Below are 9 crystals that contain hafnium, each with its density and volume per atom as calculated with PBE in VASP 6.6.1.

\begin{tabular}{lrrr}
\hline
crystal & structure & density (g/cm³) & volume per atom (Å³) \\
\hline
HfB & P4/mmm & 11.8 & 13.37 \\
LaHf3 & Cu3Au type & 11.2 & 24.89 \\
HfF & rock salt & 11.2 & 14.68 \\
Hf4F3 & P-42m & 10.6 & 17.25 \\
Hf2H3 & Pmmm & 8.3 & 14.43 \\
Hf3Ge & P6\_3/mmc & 8.1 & 31.17 \\
HfSiO4 & Cmmm & 7.2 & 10.36 \\
HfB4 & R-3m & 6.4 & 11.55 \\
HfBe2Si2 & P4/mmm & 3.3 & 25.40 \\
\hline
\end{tabular}

We find no clear link between the density and the volume per atom in this set. The density follows from the mean atomic mass over the volume per atom. For a mass in u and a volume in Å³, the factor 1.6605 converts the quotient to g/cm³. The volume per atom ranges from 10.36 Å³ for HfSiO4 to 31.17 Å³ for Hf3Ge.

PBE usually gives volumes slightly larger than measured, and so densities slightly too low.